The maximum zone-centre phonon frequency without LO shift and density of crystals that contain gallium

Calculations with ABINIT at the PBEsol level furnish the maximum zone-centre phonon frequency without LO shift and density of the 9 crystals that contain gallium collected in the following table. Unlike the other columns, the mean atomic mass is fixed by the formula alone and was not calculated.

| crystal | mean atomic mass (u) | max. phonon at Γ, no LO shift (cm⁻¹) | density (g/cm³) |
|---|---|---|---|
| Ga2Au (antifluorite) | 112 | 150 | 9.9 |
| GaRh (CsCl type) | 86 | 193 | 10.7 |
| GaAlN2 (P3m1) | 31 | 700 | 4.7 |
| Sc3GaO (Pm-3m) | 44 | 531 | 4.6 |
| YGaN2 (P-4m2) | 47 | 602 | 5.4 |
| AlGaIn2O6 (P-6m2) | 42 | 720 | 6.2 |
| AlGa2P2N (I-4m2) | 40 | 514 | 4.0 |
| Ga6SbP5 (P3m1) | 58 | 370 | 4.5 |
| GaRu (CsCl type) | 85 | 223 | 10.6 |

The density ranges from 4.0 g/cm³ for AlGa2P2N to 10.7 g/cm³ for GaRh. A higher mean atomic mass tends to accompany a higher density in this table. The tendency does not hold for Ga6SbP5 and AlGaIn2O6. Although the mean atomic mass of Ga6SbP5 is higher (58 u as against 42 u), its density of 4.5 g/cm³ is lower than the 6.2 g/cm³ of AlGaIn2O6. The lower density of Ga6SbP5 comes about despite its heavier atoms, because they take up more space, 21.40 Å³ per atom compared with 11.24 Å³ for AlGaIn2O6.